**Computed ionisation energy, electron affinity and band gap across films that contain bismuth**

The ionisation energy, electron affinity and band gap of 13 films that contain bismuth were computed in GPAW 26.7.0 at the PBE level and are listed here. Before these calculations, all structures had been relaxed with PBEsol.

| crystal | crystal structure | film | ionisation energy (eV) | electron affinity (eV) | band gap (eV) |
|---|---|---|---|---|---|
| BiSb3(11-20) | R3m | 6.6 Å | 4.3 | 4.095 | 0.24 |
| Mg5Si5Bi2As8(11-20) | – | 10 Å, Bi at the surface | 4.3 | 4.058 | 0.26 |
| Bi3SbTe3S3(010) | Cm | 6.3 Å | 4.8 | 3.893 | 0.87 |
| BiSbSe3(010) | Cc | 14.9 Å | 4.5 | 3.879 | 0.65 |
| NaBiS2(010) | Fdd2 | 5.8 Å | 4.9 | 3.877 | 1.02 |
| Al4Ga2Bi3Sb3(11-20) | – | 9 Å, Bi at the surface | 4.3 | 3.804 | 0.50 |
| CdBiBrO2(010) | P2_1/m | 8.4 Å | 6.3 | 3.399 | 2.88 |
| Bi3SbTe4Se2(010) | Cm | 4.3 Å | 4.4 | 3.282 | 1.15 |
| Na2BiSbS4(11-20) | – | 8 Å, Sb at the surface | 4.8 | 3.056 | 1.73 |
| AgBiS2(11-20) | R-3m | 4.1 Å | 5.2 | 3.021 | 2.17 |
| NaBiSeS(11-20) | R3m | 4.1 Å | 4.8 | 2.691 | 2.12 |
| Na3Bi(0001) | P6_3/mmc | 4.8 Å | 2.8 | 2.558 | 0.20 |
| Na2YBiS4(11-20) | – | 8 Å, Y at the surface | 5.0 | 2.316 | 2.69 |

Crystals with a higher ionisation energy mostly have a larger band gap as well. Bi3SbTe3S3(010) and Bi3SbTe4Se2(010) run against this tendency: Bi3SbTe3S3(010) has the higher ionisation energy (4.8 eV against 4.4 eV), yet its band gap is smaller, 0.87 eV against 1.15 eV. Another case runs against the trend. NaBiS2(010) has a higher ionisation energy than Na2BiSbS4(11-20), 4.9 eV against 4.8 eV, but its band gap of 1.02 eV is smaller than the 1.73 eV of Na2BiSbS4(11-20).